Below are 11 crystals that contain titanium. Their density and volume per atom come from PET-OMat-S calculations run in UPET 0.3.1. The mean atomic mass needs no calculation of the crystal. It is fixed by the chemical formula.

```
crystal                mean atomic mass (u)  density (g/cm³)  volume per atom (Å³)
Ti4CN3 (Cmmm)                          30.7             5.22                   9.8
Ti2MnO4 (spinel)                       30.7             4.38                  11.6
Ce2TiO6 (P-3m1)                        47.1             6.42                  12.2
TiNbO4 (I-4m2)                         34.1             4.40                  12.9
Ba3HfTi2O9 (P4/mmm)                    55.3             6.70                  13.7
BaTiO3 (C222_1)                        46.6             5.61                  13.8
Ti3MoSi4 (Pmmm)                        44.0             4.99                  14.6
TiNb5AlRu7 (Amm2)                      89.1             9.49                  15.6
Ti2SiGe3 (C2)                          57.0             6.04                  15.7
Ti3In (P6_3/mmc)                       64.6             5.90                  18.2
TiPtSn (half-Heusler)                 120.6             9.93                  20.2
```

The largest volume per atom in the set belongs to TiPtSn at 20.2 Å³, the smallest to Ti4CN3 at 9.8 Å³. On the whole, the volume per atom rises with the mean atomic mass: where the mean atomic mass is higher, the volume per atom tends to be larger too. Compare Ce2TiO6 and Ti3MoSi4: the mean atomic mass is 47.1 u for Ce2TiO6 and 44.0 u for Ti3MoSi4, while the volume per atom is 12.2 Å³ and 14.6 Å³. So here the higher mean atomic mass goes with the smaller volume per atom. The 5 crystals that contain oxygen have a mean volume per atom of 12.8 Å³, the others one of 15.7 Å³.